# Formation energy and volume per atom of crystals that contain copper

We calculated the formation energy and volume per atom of 9 crystals that contain copper with PBEsol, using the unnamed code, and the results are collected in the table. The column for mean atomic mass is determined by the formula alone, not by the calculations.

```
crystal              mean atomic mass (u)  formation energy (eV/atom)  volume per atom (Å³)
Co2Ni3Cu (C2/m)                      59.6                       0.029                  10.5
Al2Cu3Ru3 (R-3m)                     68.5                      −0.086                  12.7
Cu3Ge (P6_3/mmc)                     65.8                      −0.031                  12.2
ScCuSi (P-62m)                       45.5                      −0.726                  15.1
In4Cu4Te3SeS4 (P1)                   81.5                      −0.344                  24.2
CuAgAu4Sn6 (R3)                     139.3                      −0.149                  21.8
CuAgSn8 (C222)                      112.1                      −0.022                  24.1
Ti6TaCu4Mo (I4/mmm)                  68.2                      −0.045                  14.7
NiCu11 (P-6m2)                       63.1                       0.018                  11.2
```

The volume per atom spans from 10.5 Å³ for Co2Ni3Cu up to 24.2 Å³ for In4Cu4Te3SeS4. The formation energy and the volume per atom tend to run against each other. Where the formation energy is higher, the volume per atom is mostly smaller. One exception is CuAgSn8 compared with Al2Cu3Ru3. Although the formation energy of CuAgSn8 is higher, at −0.022 eV/atom against −0.086 eV/atom, its volume per atom of 24.1 Å³ is larger than the 12.7 Å³ of Al2Cu3Ru3.